## Table of density, formation energy and volume per atom for crystals of space group P4/mmm that contain iridium

SevenNet 0.13.0 was used with SevenNet-0 to calculate density, formation energy and volume per atom. The calculations cover 9 crystals of space group P4/mmm that contain iridium. The table below gives the results. Mean atomic masses are taken from the chemical formulas. They are not outputs of the calculations.

```
crystal	mean atomic mass (u)	density (g/cm³)	formation energy (eV/atom)	volume per atom (Å³)
Sr2ZrIrO6	55.47	6.7	-2.3897	13.822
Sr2IrSnO6	58.22	7.2	-1.8682	13.354
MnAl2Ir	75.28	9.3	-0.6479	13.468
Al2CoIr	76.28	10.0	-0.7956	12.664
Al2CuIrRu2	85.31	10.4	-0.3716	13.659
Al2RhIr	87.27	10.6	-1.0199	13.662
TaCo2Ir	122.76	15.5	-0.3525	13.135
NiIr	125.46	16.4	0.0319	12.734
IrRu	146.64	17.1	-0.0306	14.234
```

The density is highest for IrRu (17.1 g/cm³) and lowest for Sr2ZrIrO6 (6.7 g/cm³). The order by mean atomic mass and the order by density are identical for every crystal in the table.